Table of degree of spin polarisation near the Fermi level and volume per atom for crystals of space group P3m1

The table lists degree of spin polarisation near the Fermi level and volume per atom for 9 crystals of space group P3m1. I calculated every value with PBE, running the unnamed code.

```
crystal     degree of spin polarisation (%)  volume per atom (Å³)
FeCuTeO                                  62                 17.27
FeCuSeO                                  52                 15.70
FeCuSO                                   47                 14.69
TiSnPb3C3                                46                 20.54
CoPtSi                                   39                 13.37
TiSi3SnC3                                21                 14.12
V3Co2NiSi3                               21                 13.58
TiMnAsP                                  15                 15.56
TiMnSbAs                                  9                 18.85
```

Between the degree of spin polarisation near the Fermi level and the volume per atom there is no clear connection in these results.

Keep in mind that PBE slightly overestimates volumes, so the densities here are likely slightly low.